We calculated mean nearest-neighbour distance, density and maximum zone-centre phonon frequency without LO shift for 11 crystals of space group Amm2 that contain tellurium with PET-OMat-S, using UPET. The table gives the results.

```
crystal       mean nearest-neighbour distance (Å)  density (g/cm³)  max. phonon at Γ, no LO shift (cm⁻¹)
Zn2Cd2TeSeS2                               2.4942            4.954                                 253.3
Mg2Cd2TeSeS2                               2.5670            4.035                                 329.5
Mg7ZnTe2Se6                                2.6028            3.546                                 306.4
Mg7PbTe2Se6                                2.6441            3.796                                 293.9
Cd2Pb2TeSeS2                               2.7239            5.806                                 235.1
Li6SbPTe8                                  2.7467            4.480                                 335.7
Ga2In6Te7S                                 2.8739            5.728                                 277.4
Cd3PbTe4                                   2.9110            5.554                                 127.7
K6SbPTe8                                   2.9562            3.681                                 336.9
Rb6SbPTe8                                  3.0055            3.899                                 336.3
Sn2Pb6Te5Se3                               3.0989            7.440                                 125.1
```

The density and the maximum zone-centre phonon frequency without LO shift largely run against each other: a higher density usually comes with a lower maximum zone-centre phonon frequency without LO shift. One exception is Li6SbPTe8 compared with Mg7PbTe2Se6: its density is higher (4.480 g/cm³ against 3.796 g/cm³), but its maximum zone-centre phonon frequency without LO shift is higher (335.7 cm⁻¹ against 293.9 cm⁻¹). Of the crystals listed, Sn2Pb6Te5Se3 has the highest density (7.440 g/cm³) and Mg7ZnTe2Se6 the lowest density (3.546 g/cm³).